# Band gap, surface energy and ionisation energy of films with (110) faces

Each row is one of 12 films with (110) faces, and the columns give its band gap, surface energy and ionisation energy as calculated with r2SCAN using VASP 6.6.1.

```
crystal       crystal structure    film  band gap (eV)  surface energy (J/m²)  ionisation energy (eV)
Li2SiO3(110)             Cmc2_1   4.7 Å          4.511                    1.1                   5.896
YAsO4(110)             I4_1/amd  10.0 Å          4.274                    1.0                   7.940
Cs2PtF6(110)              Fm-3m  12.7 Å          2.910                    0.2                   6.933
CuSi2N3(110)             Cmc2_1   9.5 Å          2.353                    1.7                   4.591
TlPbI3(110)                Cmcm   4.4 Å          1.910                    0.2                   6.306
GaCuS2(110)               I-42d  11.3 Å          1.707                    0.5                   5.490
PbSe(110)             rock salt   8.6 Å          1.394                    0.3                   4.820
K2O(110)           antifluorite   6.7 Å          1.305                    0.4                   2.563
GaSb(110)           zinc blende   4.4 Å          1.150                    0.5                   5.020
Mg3BN3(110)              P4/mmm   6.5 Å          0.989                    0.8                   3.967
InAs(110)           zinc blende  10.7 Å          0.949                    0.6                   5.093
CdSiBi2(110)              I-42d   9.2 Å          0.161                    0.4                   4.373
```

- The ionisation energy ranges from 2.563 eV for K2O(110) up to 7.940 eV for YAsO4(110).
- In most cases a crystal with a higher ionisation energy than another also has a larger band gap.
- Not every pair follows this. For InAs(110) and CuSi2N3(110) the ionisation energy is 5.093 eV and 4.591 eV, and the band gap is 0.949 eV and 2.353 eV, so InAs(110) has the higher ionisation energy but the smaller band gap.